## Overview of crystals that contain oxygen with calculated maximum zone-centre phonon frequency without LO shift and minimum optical phonon frequency

The table lists the maximum zone-centre phonon frequency without LO shift and minimum optical phonon frequency of 12 crystals that contain oxygen, calculated with MACE-MPA-0+D3(BJ) in MACE 0.3.16. The mean atomic mass column derives from the formula of each crystal, not from the calculations.

| crystal | structure | max. phonon at Γ, no LO shift (cm⁻¹) | mean atomic mass (u) | min. optical phonon at Γ (cm⁻¹) |
|---|---|---|---|---|
| ScTaO4 | Cmc2_1 | 967 | 48 | 56.8 |
| TaAl3O7 | Cmmm | 923 | 34 | -330.8 |
| HfSiGe2O8 | Cmmm | 874 | 40 | 98.4 |
| NbAlO4 | Pnc2 | 849 | 31 | 132.2 |
| CaHfSnPbO6 | F-43m | 825 | 64 | -208.4 |
| BaTiAl2O6 | R32 | 787 | 34 | -346.0 |
| GeSnO4 | P-42_1m | 772 | 43 | 118.3 |
| Sr3HfGeO7 | I4mm | 716 | 52 | 68.4 |
| Li8SnO6 | P6_3cm | 656 | 18 | 94.9 |
| BaCaCu4O4 | I-4m2 | 596 | 50 | -135.5 |
| Zn6WO8 | Fm-3m | 547 | 47 | 55.8 |
| SrTiO3 | P4mm | 540 | 37 | -43.3 |

The maximum zone-centre phonon frequency without LO shift does not follow the mean atomic mass in any clear way here. For the 3 crystals that contain aluminium, the mean maximum zone-centre phonon frequency without LO shift comes to 853 cm⁻¹. The remaining crystals average 721 cm⁻¹. The maximum zone-centre phonon frequency without LO shift ranges from 540 cm⁻¹ for SrTiO3 to 967 cm⁻¹ for ScTaO4.

In this table, a negative frequency denotes an imaginary mode. Such a mode shows that the crystal does not remain stable in the given structure.